Nitrogen-doped crystals: change in volume per atom, substitution energy and distance to the site's neighbours

For 6 nitrogen-doped crystals we have calculated the change in volume per atom, substitution energy and distance to the site's neighbours with PET-OMAD-S+D3(BJ), using UPET 0.3.1, and the results are collected in the following table.

| crystal | crystal structure | defect | change in volume (%) | substitution energy (eV) | mean distance to neighbours (Å) |
|---|---|---|---|---|---|
| Zn3Hg2S5 | R3m | N-doped, cell of 30 atoms | -3.53 | 2.899 | 1.9419 |
| SiC | P6_3mc | N-doped, cell of 32 atoms | -0.63 | -1.546 | 1.9030 |
| W4Se5S3 | P3m1 | N-doped, cell of 36 atoms | -0.98 | 1.578 | 2.0236 |
| Si5SnC6 | R3 | N-doped, cell of 24 atoms | -0.53 | -1.022 | 1.9676 |
| Zn6Se5S | Cm | N-doped, cell of 24 atoms | -5.13 | 2.061 | 1.9417 |
| GeSiC2 | P-6m2 | N-doped, cell of 36 atoms | -1.69 | -1.293 | 1.8018 |

In most cases, a crystal with a higher substitution energy has a smaller change in volume per atom, though this should be read as a tendency rather than a strict rule. The tendency does not hold for N-doped Zn3Hg2S5 and N-doped Zn6Se5S. With a higher substitution energy (2.899 eV against 2.061 eV), N-doped Zn3Hg2S5 still has a larger change in volume per atom (-3.53 % against -5.13 %). Of the crystals in the table, N-doped Zn3Hg2S5 has the highest substitution energy, 2.899 eV, and N-doped SiC the lowest, -1.546 eV. If we separate out the 3 crystals that contain sulfur, their mean substitution energy comes to 2.179 eV, compared with -1.287 eV for the others.